**Shear modulus and volume per atom of crystals of two elements**

Calculations with AM05 in VASP provide the shear modulus and volume per atom of the 11 crystals of two elements shown in the table below. Of the quantities listed, only the mean atomic mass is independent of the calculations, since it is fixed by the formula.

\begin{tabular}{lrrrr}
\hline
crystal & structure & mean atomic mass (u) & shear modulus (GPa) & volume per atom (Å³) \\
\hline
WSe3 & ReO3 type & 105.2 & 31 & 29.2 \\
Rb2O & antifluorite & 62.3 & 9 & 25.9 \\
In2Pt & antifluorite & 141.6 & 31 & 21.5 \\
SiGe & Pmc2\_1 & 50.4 & 56 & 21.5 \\
In2Pd & P4/mmm & 112.0 & 23 & 20.8 \\
Se3S & Im-3m & 67.2 & 13 & 20.4 \\
HfOs & CsCl type & 184.4 & 127 & 16.6 \\
WMo & Cmmm & 139.9 & 142 & 15.5 \\
RuGe & CsCl type & 86.8 & 87 & 13.5 \\
AlNi & CsCl type & 42.8 & 82 & 11.7 \\
FeCo & CsCl type & 57.4 & 101 & 10.9 \\
\hline
\end{tabular}

A higher shear modulus is, for the most part, accompanied by a smaller volume per atom. HfOs departs from this trend. Its shear modulus is higher than that of AlNi (127 GPa against 82 GPa), yet its volume per atom is larger (16.6 Å³ against 11.7 Å³). WMo stands at the upper end of the range, with a shear modulus of 142 GPa, and Rb2O at the lower end, with 9 GPa.